## Calculated minimum direct gaps of crystals that contain zirconium

This table gathers calculated values of minimum direct gaps for 18 crystals that contain zirconium. The calculations used WC and were run in Quantum ESPRESSO. The geometries used here come from earlier relaxations with PBEsol. Unlike the other columns, the mean atomic mass follows from the composition.

```
crystal             minimum direct gap (eV)  mean atomic mass (u)
ZrHfSe4 (P-4m2)                       0.266                    98
Zr2TiPb3O9 (Amm2)                     2.753                    66
ZrTiPb2O6 (I4mm)                      2.595                    65
ZrHf3O8 (P-4m2)                       4.396                    63
ZrHfO4 (Pc)                           4.166                    56
ZrHfO4 (I4_1/a)                       4.265                    56
SrZrCO (P3m1)                         1.569                    52
Zr3HfO8 (Amm2)                        4.197                    48
Zr4HfO10 (I4/mmm)                     3.440                    47
Zr2HfTiO8 (C222)                      3.038                    45
Zr2HfTiO8 (P-4m2)                     2.344                    45
Zr4Zn3SnO12 (Im-3)                    3.470                    44
ZrHfTi2O8 (Cmm2)                      2.455                    41
Sr2ZrTiO6 (Fm-3m)                     2.446                    41
ZrHf2Si3O12 (P1)                      4.816                    40
ZrSiC2 (R3m)                          0.967                    36
ZrTi3O8 (C222)                        2.268                    30
ZrTi2Si3O12 (P1)                      4.191                    26
```

Across these crystals, the mean atomic mass gives little guide to the minimum direct gap. ZrHf2Si3O12 shows the largest minimum direct gap in the table, at 4.816 eV, while ZrHfSe4 shows the smallest, at 0.266 eV.